The table below lists the mean nearest-neighbour distance and density of 7 crystals that contain zirconium, calculated with rigid-ion Morse in LAMMPS 22 Jul 2025. You do not need a calculation for the mean atomic mass: it is determined by the formula alone. Whether all of these crystals can be made is not something these calculations can show. Some exist only as computed structures.

```
crystal	mean nearest-neighbour distance (Å)	density (g/cm³)	mean atomic mass (u)
Ba7CaZr8O24 (Pm-3m)	2.265	6.0	53
Ba4ZrTiSn2O12 (I4/mmm)	2.204	6.7	56
BaSc2ZrO6 (I-42m)	2.162	5.3	41
ZrTiO4 (Pmmm)	2.005	4.8	34
Zr3SnO8 (Cm)	2.028	4.9	43
SrZrO3 (P6_3/mmc)	2.213	5.0	45
Ba2SrZrSn2O9 (P3m1)	2.225	6.5	56
```

In most cases, the crystals whose mean atomic mass is higher are also those whose mean nearest-neighbour distance is larger. Not every pair fits. Take Ba4ZrTiSn2O12 (mean atomic mass 56 u, mean nearest-neighbour distance 2.204 Å) and Ba7CaZr8O24 (mean atomic mass 53 u, mean nearest-neighbour distance 2.265 Å): Ba4ZrTiSn2O12 has the higher mean atomic mass, yet its mean nearest-neighbour distance is smaller. The mean nearest-neighbour distance ranges from 2.005 Å for ZrTiO4 to 2.265 Å for Ba7CaZr8O24.